Calculated minimum direct gap and mean nearest-neighbour distance are given here for 8 crystals that contain silicon. The method is TPSS, and the program is VASP. Unlike the other columns, the mean atomic mass follows directly from the formula.

\begin{tabular}{lrrrr}
\hline
crystal & structure & minimum direct gap (eV) & mean atomic mass (u) & mean nearest-neighbour distance (Å) \\
\hline
SiSn & P6\_3mc & 0.41 & 73.40 & 2.61 \\
Si7Ge & P-43m & 0.44 & 33.65 & 2.37 \\
SiSn & R-3m & 0.47 & 73.40 & 2.49 \\
SiGe3 & P-4m2 & 0.59 & 61.49 & 2.44 \\
Si5Ge & I-4m2 & 0.66 & 35.51 & 2.37 \\
Si3Ge & P3m1 & 0.82 & 39.22 & 2.37 \\
Si3GeO8 & Cmmm & 3.78 & 23.74 & 1.79 \\
SiO2 & Fd-3m & 5.76 & 20.03 & 1.61 \\
\hline
\end{tabular}

Of the crystals in the table, SiO2 has the largest minimum direct gap, at 5.76 eV. The smallest minimum direct gap belongs to SiSn (P6_3mc), at 0.41 eV. In most pairs of crystals, the one with the larger minimum direct gap has the smaller mean nearest-neighbour distance. Compare SiGe3 with Si7Ge. The minimum direct gap of SiGe3 is larger: 0.59 eV against 0.44 eV. The mean nearest-neighbour distance of SiGe3 is larger: 2.44 Å against 2.37 Å.